# Films that contain silicon: density of states near the Fermi level and work function

Below are density of states near the Fermi level and work function for 8 films that contain silicon, as obtained from calculations with PW91 in VASP 6.6.1. Relaxation of the structures had been done separately with PBE.

```
crystal        crystal structure    film  DOS within 0.2 eV of the Fermi level (states/eV per atom)  work function (eV)
NiPtSi2(010)              Pmn2_1   5.4 Å                                                        0.6               5.088
PdSi(100)                   Pnma   5.6 Å                                                        0.5               4.940
Fe3Si(111)            Cu3Au type   8.3 Å                                                        0.8               4.837
NiSi(110)                   Pmmn   8.9 Å                                                        0.3               4.807
CoNiSiGe(010)             Pmn2_1  16.0 Å                                                        0.6               4.725
W3MoSi8(010)                Cmmm   3.9 Å                                                        1.1               4.549
Ti2SiGe3(100)                 C2   4.3 Å                                                        0.8               4.481
Ni3Si2Ge(001)               Pmmn  14.3 Å                                                        0.2               4.194
```

Of all entries, NiPtSi2(010) shows the largest work function (5.088 eV) and Ni3Si2Ge(001) the smallest (4.194 eV). Work function and density of states near the Fermi level show no consistent connection in these data.

The work function of Fe3Si(111) (4.837 eV) is close to that of NiSi(110) (4.807 eV), while their densities of states near the Fermi level are 0.8 states/eV per atom and 0.3 states/eV per atom. Averaged over the 3 entries that contain germanium, the work function is 4.467 eV, compared with 4.844 eV for the rest.